Results for crystals of four elements: elastic constant C13, density, elastic constant C44 and shear modulus

Calculated values of elastic constant C13, density, elastic constant C44 and shear modulus are reported here for 20 crystals of four elements. All calculations used MACE-MPA-0 as implemented in MACE 0.3.16.

| crystal | C13 (GPa) | density (g/cm³) | C44 (GPa) | shear modulus (GPa) |
|---|---|---|---|---|
| AlGa3PN3 (P3m1) | 68.54 | 4.83 | 57.91 | 64.7 |
| Sc2GaInSe6 (R3) | 40.21 | 5.09 | 15.72 | 17.9 |
| ScTaSi2O8 (I-4m2) | 134.89 | 5.28 | 86.80 | 95.4 |
| AlIn2Sb2N (P3m1) | 40.35 | 5.34 | 14.35 | 13.8 |
| MgHgTeSe (P3m1) | 22.13 | 5.48 | 13.57 | 14.7 |
| KYSn2O6 (P4/mmm) | 91.48 | 5.69 | 78.46 | 87.7 |
| Cd2Hg2SeS3 (P3m1) | 32.22 | 6.01 | 11.50 | 13.5 |
| TiZnAg2O4 (P-3m1) | 68.24 | 6.37 | 17.73 | 37.6 |
| AlGaAg2O4 (R-3m) | 66.64 | 6.50 | 28.80 | 61.4 |
| Zr2HfSiO8 (R-3m) | 203.11 | 6.86 | 180.46 | 74.2 |
| V3CrMoN5 (P3m1) | 171.47 | 6.90 | 90.74 | 122.9 |
| YScBi2O6 (R3) | 92.78 | 7.07 | 49.37 | 44.2 |
| LaGdCuO4 (I4mm) | 70.25 | 7.29 | 35.50 | 56.5 |
| TaNb3P3C (R3m) | 121.00 | 7.85 | 49.65 | 64.3 |
| Ba3HfPb2O9 (P4/mmm) | 65.63 | 8.01 | 57.70 | 65.3 |
| HfNb2V3N6 (P3m1) | 239.22 | 8.34 | 111.23 | 80.9 |
| HfNbPb2O6 (P4mm) | 75.21 | 8.92 | 27.49 | 39.0 |
| CeIn3Hg2Rh (P-4m2) | 47.63 | 9.72 | 39.33 | 31.1 |
| Hf4AlCdC2 (P-6m2) | 66.71 | 10.62 | 66.20 | 74.5 |
| CoNi2PtMo4 (P4/mmm) | 196.63 | 11.49 | 132.40 | 93.6 |

The highest shear modulus in the table belongs to V3CrMoN5 (122.9 GPa), the lowest to Cd2Hg2SeS3 (13.5 GPa). The data show a tendency for shear modulus to increase with elastic constant C44: entries with a higher elastic constant C44 mostly have a higher shear modulus. Compared with ScTaSi2O8, Zr2HfSiO8 has a higher elastic constant C44 (180.46 GPa against 86.80 GPa) but a lower shear modulus (74.2 GPa against 95.4 GPa), contrary to the tendency. Likewise, YScBi2O6 has a higher elastic constant C44 than AlGaAg2O4 (49.37 GPa against 28.80 GPa) and yet a shear modulus that is lower (44.2 GPa against 61.4 GPa).